### Crystals that contain iron: net spin moment per atom and band gap on the k-point mesh

This table collects calculated net spin moment per atom and band gap on the k-point mesh for 9 crystals that contain iron. The calculations were carried out in VASP with r2SCAN. All structures had first been relaxed with PBE+U, and these relaxed structures were then used for the calculations. A gap below 0.1 eV counts as zero. Unlike the other columns, the mean atomic mass comes straight from the formula rather than from the calculations.

| crystal | net moment per atom (μB) | mean atomic mass (u) | gap on the k-point mesh (eV) |
|---|---|---|---|
| NaNbFeO4 (P4_322) | 0.00 | 33.7 | 0.7 |
| Rb2VFeF8 (P2/c) | 0.25 | 35.8 | 0.5 |
| FeNi7Ge4O16 (P-1) | 0.07 | 36.2 | 0.4 |
| FeCuMo2O8 (C2/c) | 0.00 | 36.6 | 0.3 |
| K2MgFeF6 (Cmmm) | 0.40 | 27.2 | 0.0 |
| Mg8FeCoO10 (Cm) | 0.35 | 23.5 | 0.0 |
| KFeRuF6 (Imma) | 0.56 | 34.4 | 0.0 |
| La4Fe2NiO10 (I4/mmm) | 0.46 | 52.1 | 0.0 |
| MgTl2FeF6 (Cmmm) | 0.40 | 60.3 | 0.0 |

Crystals whose net spin moment per atom is larger mostly turn out to have a smaller band gap on the k-point mesh. One exception concerns Rb2VFeF8 and FeCuMo2O8. The net spin moment per atom is larger for Rb2VFeF8 (0.25 μB) than for FeCuMo2O8 (0.00 μB), while the band gap on the k-point mesh of Rb2VFeF8, at 0.5 eV, is larger than that of FeCuMo2O8, at 0.3 eV. If the table is split into the 5 crystals that contain oxygen and the remainder, the mean net spin moment per atom is 0.18 μB for the first group and 0.40 μB for the second.